# Films with (0001) faces: calculated work function, surface energy and density of states near the Fermi level

The table below lists the work function, surface energy and density of states near the Fermi level of 8 films with (0001) faces. All values were calculated with PBEsol in ABINIT.

```
crystal       crystal structure    film  work function (eV)  surface energy (J/m²)  DOS within 0.2 eV of the Fermi level (states/eV per atom)
Cd(0001)                    hcp  13.2 Å                3.98                   0.32                                                        0.2
Li(0001)                    hcp   5.0 Å                3.45                   0.54                                                        0.5
Ag(0001)                   R-3m  14.0 Å                4.55                   1.00                                                        0.3
MgAl2(0001)           CdI2 type  21.5 Å                4.08                   1.05                                                        0.4
Pt2Si3(0001)           P6_3/mmc  18.0 Å                4.35                   1.34                                                        0.3
Sc(0001)                    hcp  12.7 Å                3.54                   1.41                                                        2.5
Rh(0001)                    hcp  10.8 Å                5.36                   2.36                                                        1.7
IrRu2(0001)           CdI2 type   6.6 Å                5.21                   3.01                                                        1.0
```

The surface energy was highest for IrRu2(0001), at 3.01 J/m², and lowest for Cd(0001), at 0.32 J/m². The surface energy and the density of states near the Fermi level tended to rise together: where the surface energy was higher, the density of states near the Fermi level was usually higher as well. This did not hold for Pt2Si3(0001) and Li(0001). The surface energy of Pt2Si3(0001), 1.34 J/m², exceeded that of Li(0001), 0.54 J/m², but the density of states near the Fermi level of Pt2Si3(0001) was lower, at 0.3 states/eV per atom against 0.5 states/eV per atom.